### Data for crystals of three elements: calculated density of states near the Fermi level, degree of spin polarisation near the Fermi level and net spin moment per atom

This table collects calculated density of states near the Fermi level, degree of spin polarisation near the Fermi level and net spin moment per atom for 9 crystals of three elements. The method throughout is PBEsol, and the program is CP2K. All structures were first relaxed with PBE+D3(BJ). Only then were the listed properties calculated, with a different method. Unlike the other columns, the mean atomic mass was not calculated but simply taken from the formula.

```
crystal  structure  DOS within 0.2 eV of the Fermi level (states/eV per atom)  degree of spin polarisation (%)  mean atomic mass (u)  net moment per atom (μB)
HfVS4         P2/m                                                        0.5                             84.3                    60                      0.17
HfVSe4        P2/m                                                        0.5                             69.8                    91                      0.19
VSbS4         P3m1                                                        0.5                             43.0                    50                      0.18
VSeS        P6_3mc                                                        0.4                             31.5                    54                      0.26
VWS4         P-6m2                                                        0.3                             30.9                    61                      0.11
TaMnS4       P-6m2                                                        0.7                             30.0                    61                      0.20
TaVSe4       P-6m2                                                        0.6                             21.5                    91                      0.14
TaVS4        P-6m2                                                        0.6                             15.3                    60                      0.13
ReTeS        P-6m2                                                        0.8                              8.3                   115                      0.07
```

The highest density of states near the Fermi level in the table belongs to ReTeS (0.8 states/eV per atom). The lowest density of states near the Fermi level belongs to VWS4 (0.3 states/eV per atom). The degree of spin polarisation near the Fermi level and the density of states near the Fermi level tend to run in opposite directions here. Where the degree of spin polarisation near the Fermi level is higher, the density of states near the Fermi level is mostly lower. HfVS4 and VWS4 show an exception. The degree of spin polarisation near the Fermi level is higher for HfVS4 (84.3 %, against 30.9 % for VWS4), yet the density of states near the Fermi level of HfVS4 is higher: 0.5 states/eV per atom against 0.3 states/eV per atom. Averaged over the 3 crystals that contain tantalum, the density of states near the Fermi level is 0.6 states/eV per atom, compared with 0.5 states/eV per atom for the rest.